This table collects calculated minimum direct gaps for 11 crystals that contain selenium. The calculations were carried out in VASP with HSE03. All structures had first been relaxed with rev-vdW-DF2, and these relaxed structures were then used for the calculations. The column for mean atomic mass follows from the formula alone and did not need any calculation.

| crystal | structure | mean atomic mass (u) | minimum direct gap (eV) |
|---|---|---|---|
| HfSe2 | CdI2 type | 112 | 2.0 |
| ZrSn3Se5S3 | P3m1 | 78 | 1.4 |
| SnSe2 | CdI2 type | 92 | 1.3 |
| GeSe | Pnma | 76 | 1.3 |
| Pt2SnSe3S3 | P3m1 | 94 | 1.3 |
| Sn2SeS | P2_1/m | 87 | 1.1 |
| Sc2Ge2Se5 | P-3m1 | 70 | 1.1 |
| GeSn3Se5S3 | P3m1 | 77 | 0.9 |
| MoTeSe | P-6m2 | 101 | 0.8 |
| TiSn3SeS7 | P3m1 | 59 | 0.7 |
| PbSe | rock salt | 143 | 0.7 |

Knowing the mean atomic mass of a crystal in this table does not say much about its minimum direct gap.